### Comparison of point defects in crystals that contain oxygen by maximum atomic spin moment and maximum gap near the Fermi level

We calculated the maximum atomic spin moment and maximum gap near the Fermi level for 10 point defects in crystals that contain oxygen using r2SCAN+D3(BJ) in GPAW, and the results are gathered in the table.

| crystal | crystal structure | defect | max. spin moment of an atom (μB) | max. gap near the Fermi level (eV) |
|---|---|---|---|---|
| CdSn2O3 | C2/m | N-doped, cell of 36 atoms | 0.14 | 0.6 |
| InBrO | Pmmn | 25% S | 0.48 | 1.4 |
| CaH2O2 | P-3m1 | P-doped, cell of 30 atoms | 0.32 | 2.9 |
| ZnCdH4O4 | P2/m | Cu-doped, cell of 40 atoms | 0.69 | 1.9 |
| Bi2BrClO2 | P4mm | Pb-doped, cell of 24 atoms | 0.19 | 2.2 |
| CrO3 | Ama2 | 12.5% Ta | 0.45 | 1.6 |
| AgCNO | Cmcm | N vacancy, cell of 31 atoms | 0.15 | 1.7 |
| Mg2H2O3 | P-3m1 | P-doped, cell of 28 atoms | 0.27 | 1.8 |
| Mg3H4O5 | P-3m1 | Bi-doped, cell of 48 atoms | 0.25 | 1.8 |
| ZrO2 | CdI2 type | Zr vacancy, cell of 26 atoms | 0.32 | 3.3 |

Of all entries, the Zr vacancy in ZrO2 has the largest maximum gap near the Fermi level (3.3 eV) and N-doped CdSn2O3 has the smallest maximum gap near the Fermi level (0.6 eV). Within this table, the maximum gap near the Fermi level and the maximum atomic spin moment look unrelated.